SevenNet-0 calculations with SevenNet were performed for 10 crystals that contain sulfur, and the resulting volume per atom and density are given in the table. The mean atomic mass is not a calculated result but follows directly from the chemical formula.

```
crystal    structure  volume per atom (Å³)  mean atomic mass (u)  density (g/cm³)
CsCSN           Pnma                28.165                    48              2.8
Sc2MnS4       spinel                21.357                    39              3.0
TaSbS5          I4mm                35.084                    66              3.1
CsFeS2          Immm                29.478                    63              3.6
VCoS4           Cmmm                15.815                    40              4.2
LiNbS2      P6_3/mmc                16.031                    41              4.2
CuS2            Pnnm                16.481                    43              4.3
Ti2SnPbS6     P4/mmm                21.131                    61              4.8
Cd3HgS4         P3m1                26.498                    83              5.2
Pb4Se3S        Pm-3m                29.328                   137              7.8
```

A broad positive correlation between volume per atom and mean atomic mass is observed, with a larger volume per atom mostly going together with a higher mean atomic mass. An exception is provided by Sc2MnS4 and LiNbS2: Sc2MnS4 has the larger volume per atom (21.357 Å³ against 16.031 Å³), yet its mean atomic mass is lower (39 u against 41 u).